All values below come from PBE calculations in VASP 6.6.1 and give the maximum shift of a host atom and defect formation energy of 17 point defects in crystals that contain hafnium.

| crystal | crystal structure | defect | max. shift of a host atom (Å) | defect formation energy (eV) |
|---|---|---|---|---|
| Sr2HfTiO6 | I4/m | Ti-on-Hf antisite, cell of 40 atoms | 0.139 | 1.2 |
| ZrHfCN | P4/mmm | H interstitial, cell of 33 atoms | 0.105 | 1.5 |
| SrHfO3 | cubic perovskite | O interstitial, cell of 41 atoms | 0.388 | 2.1 |
| HfTiCN | R3m | C-on-N antisite, cell of 28 atoms | 0.020 | 1.7 |
| RbHf2AlS5O | Amm2 | Rb interstitial, cell of 31 atoms | 2.581 | -1.9 |
| Hf4Ni4Si3Ge | P-43m | Ge interstitial, cell of 25 atoms | 0.161 | 3.3 |
| HfGa2Ag | P4/mmm | Ga vacancy, cell of 31 atoms | 0.084 | 1.7 |
| Zr2HfN3 | P-3m1 | N vacancy (site 2 of 4), cell of 35 atoms | 0.075 | 3.2 |
| Hf4CN3 | Pm-3m | N interstitial, cell of 33 atoms | 0.220 | 3.2 |
| HfNbCN | P3m1 | N vacancy, cell of 35 atoms | 0.102 | 2.3 |
| Hf4Si2GeSnO16 | P-4m2 | Sn-on-Hf antisite (site 3 of 3), cell of 24 atoms | 0.051 | 6.6 |
| Zr2Hf3C2N3 | Cm | C vacancy (next to 5 Hf and 1 Zr), cell of 29 atoms | 0.095 | 2.0 |
| HfZnSb2 | R3m | Cu interstitial, cell of 29 atoms | 2.494 | -1.1 |
| ZrHf3CN3 | R3m | Zr-on-Hf antisite (site 3 of 3), cell of 32 atoms | 0.027 | 0.1 |
| Zr3HfO8 | I-42m | O vacancy (next to 1 Hf and 1 Zr), cell of 23 atoms | 0.240 | 5.9 |
| HfTeSe | – | Hf vacancy, sheet, cell of 35 atoms | 0.413 | 4.9 |
| Hf4C3N | R-3m | N-on-C antisite (site 2 of 2), cell of 32 atoms | 0.020 | -1.8 |

The maximum shift of a host atom and the defect formation energy show no clear relation here.

Each defect is neutral. Atoms removed or added are exchanged with the pure elements.